# Substitution energy and distance to the site's neighbours across a set of point defects in crystals that contain cadmium

The table lists substitution energy and distance to the site's neighbours for 9 point defects in crystals that contain cadmium, all calculated with LDA in SIESTA 5.4.2.

```
crystal     crystal structure                                                                defect  substitution energy (eV)  mean distance to neighbours (Å)
CdCu2SnTe4              I-42m                                            Mg-doped, cell of 32 atoms                    -1.334                           2.7667
CdSn5O6                  Pmm2                                             F-doped, cell of 24 atoms                    -0.708                           2.3692
CdHgS2                    R3m                                            Ga-doped, cell of 28 atoms                     0.271                           2.3276
ZnCd3Se4                P-43m                                            In-doped, cell of 32 atoms                     0.750                           2.6523
CdHgTeS                   R3m                                            Cu-doped, cell of 28 atoms                     0.929                           2.4550
CdAs2                  I4_122                                            Au-doped, cell of 24 atoms                     1.113                           2.5799
Cd2SeS                   P3m1  Cu-doped, −2.4% biaxial strain in the (0001) plane, cell of 36 atoms                     1.579                           2.3522
MgCdI2Br2                Pmm2                                             S-doped, cell of 24 atoms                     1.916                           2.4235
CdS               zinc blende                                            As-doped, cell of 32 atoms                     2.752                           2.5275
```

Comparing the distance to the site's neighbours with the substitution energy row by row gives no clear pattern. With a distance to the site's neighbours of 2.3692 Å and 2.3522 Å, F-doped CdSn5O6 and Cu-doped Cd2SeS are close, but their substitution energy differs clearly, -0.708 eV against 1.579 eV. At the top of the range, Mg-doped CdCu2SnTe4 reaches a distance to the site's neighbours of 2.7667 Å. At the bottom stands Ga-doped CdHgS2 with 2.3276 Å. Here every defect is neutral, and atoms are taken from or added to the pure elements.